Calculated mean nearest-neighbour distance, formation energy and density for crystals of space group P-6m2 that contain antimony

This page collects the calculated mean nearest-neighbour distance, formation energy and density of 6 crystals of space group P-6m2 that contain antimony, obtained with r2SCAN+rVV10 in the unnamed plane-wave code. Unlike the other columns, the mean atomic mass is taken from the formula.

```
crystal     mean atomic mass (u)  mean nearest-neighbour distance (Å)  formation energy (eV/atom)  density (g/cm³)
GaBSb2                     81.01                               2.3679                        0.84             4.82
VSbSe4                     81.43                               2.6563                       -0.34             5.77
La2BeSb2S                  93.74                               2.6989                       -0.85             4.54
La2BeSb2Se                101.55                               2.7178                       -0.84             4.72
La2BeSb2Te                109.66                               2.7513                       -0.78             4.75
ScPbSbBr2                 106.74                               2.9757                       -0.58             4.07
```

- Of all entries, ScPbSbBr2 has the largest mean nearest-neighbour distance (2.9757 Å) and GaBSb2 the smallest mean nearest-neighbour distance (2.3679 Å).
- In most cases, a crystal with a higher mean atomic mass also has a larger mean nearest-neighbour distance.
- Compare La2BeSb2Te and ScPbSbBr2: the mean atomic mass of La2BeSb2Te is higher (109.66 u against 106.74 u), but its mean nearest-neighbour distance is smaller (2.7513 Å against 2.9757 Å).
- Down the group, the mean nearest-neighbour distance rises step by step: La2BeSb2S 2.6989 Å, La2BeSb2Se 2.7178 Å, La2BeSb2Te 2.7513 Å.